**Gap between filled and empty levels, distance to the site's neighbours and maximum atomic spin moment for a set of point defects in crystals that contain oxygen**

We calculate the gap between filled and empty levels, distance to the site's neighbours and maximum atomic spin moment of 10 point defects in crystals that contain oxygen. We use LDA and run the calculations in the unnamed code. The table below shows the results.

```
crystal    crystal structure                                                                defect  gap between filled and empty levels (eV)  mean distance to neighbours (Å)  max. spin moment of an atom (μB)
Na3ClO                 Pm-3m                                            Te-doped, cell of 40 atoms                                     0.000                             3.13                              0.23
ZrGeO4                  F222   As-doped, +1.5% biaxial strain in the (110) plane, cell of 30 atoms                                     0.376                             2.56                              0.32
ZrHfO4                 P-4m2                                                               12.5% N                                     0.087                             2.50                              0.58
La2O3                   C2/m  N-doped, −2.4% biaxial strain in the (10-10) plane, cell of 40 atoms                                     0.152                             2.39                              0.56
LaYO3                  P-3m1                                             N-doped, cell of 30 atoms                                     0.103                             2.26                              0.50
Al3GaO6                   R3                                            Sn-doped, cell of 40 atoms                                     0.000                             2.17                              0.13
AlGaBi2O6                 R3                                            Ti-doped, cell of 40 atoms                                     0.022                             2.11                              0.65
Al2O3                   R-3c                                            Zn-doped, cell of 40 atoms                                     0.000                             2.01                              0.14
Cd2SnO4                 Pbam                                            Al-doped, cell of 28 atoms                                     0.000                             1.94                              0.15
CaMoO4                I4_1/a                                                                25% Ta                                     0.000                             1.86                              0.11
```

The gap between filled and empty levels and the maximum atomic spin moment tend to rise together. A larger gap between filled and empty levels usually goes with a larger maximum atomic spin moment. An exception is As-doped ZrGeO4 against Ti-doped AlGaBi2O6: As-doped ZrGeO4 has the larger gap between filled and empty levels of the two (0.376 eV against 0.022 eV), yet its maximum atomic spin moment of 0.32 μB is smaller than that of Ti-doped AlGaBi2O6 (0.65 μB).